The table lists the longitudinal speed of sound, minimum optical phonon frequency, elastic constant C13 and maximum zone-centre phonon frequency without LO shift of 8 crystals of space group R3m. All values come from calculations with PET-OMat-S in UPET.

```
crystal,longitudinal speed of sound (km/s),min. optical phonon at Γ (cm⁻¹),C13 (GPa),"max. phonon at Γ, no LO shift (cm⁻¹)"
B5Sb3As2,6.3,69.1,37.5,669.2
TaWMoC2,5.8,93.8,211.6,637.1
Hf6TaC4N3,5.9,60.1,150.3,682.4
LuFeNiO4,5.7,86.1,107.8,645.4
ScIn3Pt2,3.5,54.8,72.0,186.8
MgCd4Se5,3.6,25.1,29.9,286.0
ZrNbSiC,5.8,147.1,125.8,593.3
Sc2Ga2InN5,6.9,72.1,88.6,642.8
```

The table shows a tendency for the longitudinal speed of sound to be higher when the maximum zone-centre phonon frequency without LO shift is higher. One exception involves Hf6TaC4N3 and Sc2Ga2InN5. The maximum zone-centre phonon frequency without LO shift of Hf6TaC4N3 (682.4 cm⁻¹) exceeds that of Sc2Ga2InN5 (642.8 cm⁻¹), while its longitudinal speed of sound (5.9 km/s) is lower than that of Sc2Ga2InN5 (6.9 km/s). The table places Sc2Ga2InN5 at the top in longitudinal speed of sound with 6.9 km/s and ScIn3Pt2 at the bottom with 3.5 km/s.